## Crystals of space group R3m: band gap and effective hole mass

Using Quantum ESPRESSO 7.5, the band gap and effective hole mass were calculated at the AM05 level for 7 crystals of space group R3m, and the values are summarised in the following table. Structural relaxation had been performed separately, using PBEsol, before the properties were calculated.

| crystal | band gap (eV) | hole mass (mₑ) |
|---|---|---|
| Cd5Te4Se | 0.409 | 0.14 |
| ZnCd4Te5 | 0.704 | 0.16 |
| Zn5Te4Se | 0.732 | 0.20 |
| AlInAsP | 0.756 | 0.16 |
| MgCd4Te5 | 0.941 | 0.20 |
| BeCd4Te5 | 0.958 | 0.20 |
| AlGa4P5 | 1.504 | 0.23 |

AlGa4P5 shows the largest band gap (1.504 eV) and Cd5Te4Se the smallest (0.409 eV). In general, the band gap tends to be larger where the effective hole mass is larger. Zn5Te4Se and AlInAsP depart from this pattern: with 0.20 mₑ against 0.16 mₑ, Zn5Te4Se has the larger effective hole mass, yet its band gap of 0.732 eV is smaller than the 0.756 eV found for AlInAsP.